### Calculated longitudinal speed of sound, formation energy and Young's modulus for crystals of four elements

We calculated the longitudinal speed of sound, formation energy and Young's modulus of 8 crystals of four elements with PBE, using VASP 6.6.1. The results are listed below.

```
crystal              longitudinal speed of sound (km/s)  formation energy (eV/atom)  Young's modulus (GPa)
Mg2ZrHfO6 (P4/mmm)                                  7.2                      −2.576                    190
ScGaAu2S4 (P-3m1)                                   3.9                      −0.794                     56
Cd3Hg2Te4Se (I-4m2)                                 2.9                      −0.360                     35
Ca2ZrHfO6 (P4/mmm)                                  7.3                      −3.207                    225
Na2LaLuO4 (I-4m2)                                   5.2                      −2.771                    124
Y2TaNbO8 (C2)                                       6.0                      −3.246                    165
CsRb3H2Br2 (I4/mmm)                                 2.6                      −0.954                     16
Mg6Te3Se2S (P-62m)                                  4.5                      −1.002                     61
```

Cd3Hg2Te4Se has the highest formation energy in the table, −0.360 eV/atom, and Y2TaNbO8 has the lowest formation energy, −3.246 eV/atom. There is a tendency for the longitudinal speed of sound to be lower when the formation energy is higher. Mg2ZrHfO6 and Na2LaLuO4 run counter to this tendency. The formation energy of Mg2ZrHfO6 (−2.576 eV/atom) exceeds that of Na2LaLuO4 (−2.771 eV/atom), whereas the longitudinal speed of sound of Mg2ZrHfO6 (7.2 km/s) is higher than that of Na2LaLuO4 (5.2 km/s). Averaged over the 4 crystals that contain oxygen, the formation energy is −2.950 eV/atom. For the rest it is −0.777 eV/atom.